The table lists the density, maximum zone-centre phonon frequency without LO shift and minimum optical phonon frequency of 18 crystals of space group P3m1, all calculated with PET-MAD-S 1.6 in UPET 0.3.1.

| crystal | density (g/cm³) | max. phonon at Γ, no LO shift (cm⁻¹) | min. optical phonon at Γ (cm⁻¹) |
|---|---|---|---|
| Mo3Si5C8 | 4.841 | 838.8 | 60.2 |
| Al3InN4 | 4.487 | 816.4 | 99.2 |
| Ga3AlN4 | 5.445 | 767.3 | 110.0 |
| Al6SbAs3N2 | 3.869 | 726.3 | 44.8 |
| Ga2InSbN2 | 6.495 | 643.8 | 35.6 |
| CsRbSnF6 | 4.611 | 550.0 | 55.3 |
| Si7Ge | 2.727 | 500.3 | 79.8 |
| ZrSi3Ge4 | 4.188 | 474.6 | -38.6 |
| Al2SbAsP2 | 3.524 | 453.7 | 51.4 |
| AlIn3As3P | 4.949 | 413.8 | 41.3 |
| ZrTaAl2 | 7.436 | 379.6 | -30.8 |
| MgCu7Se2S6 | 4.591 | 375.5 | 22.6 |
| TiNbAl2 | 4.780 | 375.3 | -37.3 |
| AlGa2Sb2P | 4.666 | 349.4 | 47.1 |
| Al2Ga5Ge | 4.517 | 314.0 | 29.5 |
| AlGa3Bi2As2 | 6.109 | 311.9 | 32.5 |
| Cd3PbSeS3 | 5.254 | 290.8 | -32.1 |
| CdPbTeSe | 5.797 | 159.8 | 19.7 |

Ga3AlN4 has the highest minimum optical phonon frequency in the table, 110.0 cm⁻¹, and ZrSi3Ge4 has the lowest, at -38.6 cm⁻¹. There is a tendency for the minimum optical phonon frequency to be higher in crystals whose maximum zone-centre phonon frequency without LO shift is higher. Compare ZrSi3Ge4 with AlGa3Bi2As2: a higher maximum zone-centre phonon frequency without LO shift for ZrSi3Ge4 (474.6 cm⁻¹ against 311.9 cm⁻¹) comes with a lower minimum optical phonon frequency (-38.6 cm⁻¹ against 32.5 cm⁻¹). In the phonon table, a negative frequency stands for an imaginary one. An imaginary frequency means the structure is not stable in this form.